Using SevenNet at the SevenNet-l3i5 level, I obtained the density and mean nearest-neighbour distance of 17 crystals that contain tellurium, as listed below. The mean atomic mass is not a result of my calculations. It follows directly from the formula.

```
crystal               density (g/cm³)  mean nearest-neighbour distance (Å)  mean atomic mass (u)
Cd8Te3Se3S2 (Pmm2)                6.1                                2.725                  98.9
CuSbTeSe (P3m1)                   6.0                                2.562                  98.0
CdTe (wurtzite)                   5.5                                2.868                 120.0
Gd2TeO2 (I4/mmm)                  7.8                                2.528                  94.8
Pb4TeS3 (Pm-3m)                   7.5                                3.080                 131.6
Cu2HgSnTe4 (Ama2)                 6.4                                2.665                 119.6
TlBiTeSe (P4/mmm)                 8.1                                3.139                 155.0
ZnCuTe2 (P3m1)                    5.8                                2.591                  96.0
Cd4Te3Se (Pm)                     5.4                                2.785                 113.9
Mg3Cd3Te2SeS3 (P31m)              4.0                                2.566                  70.0
Mg6Te4SeS (P3)                    3.4                                2.638                  63.9
Ca2ZrTeO6 (C2/m)                  4.7                                2.167                  39.5
MgGe2TeO6 (Fm-3m)                 5.5                                2.092                  39.3
CaMg2HgTe4 (R3m)                  5.7                                3.039                 100.0
CoTe (NiAs type)                  8.8                                2.617                  93.3
In3AgP2Te2 (P-4m2)                5.2                                2.682                  96.2
MnZnTe2 (P4/mmm)                  6.6                                2.873                  93.9
```

Among these crystals, the mean nearest-neighbour distance of TlBiTeSe is largest, at 3.139 Å, while that of MgGe2TeO6 is smallest, at 2.092 Å. In most cases, the crystal with the higher mean atomic mass also has the larger mean nearest-neighbour distance. I note an exception in Cu2HgSnTe4 and MnZnTe2: Cu2HgSnTe4 has the higher mean atomic mass (119.6 u, against 93.9 u for MnZnTe2), while its mean nearest-neighbour distance of 2.665 Å is smaller than the 2.873 Å of MnZnTe2.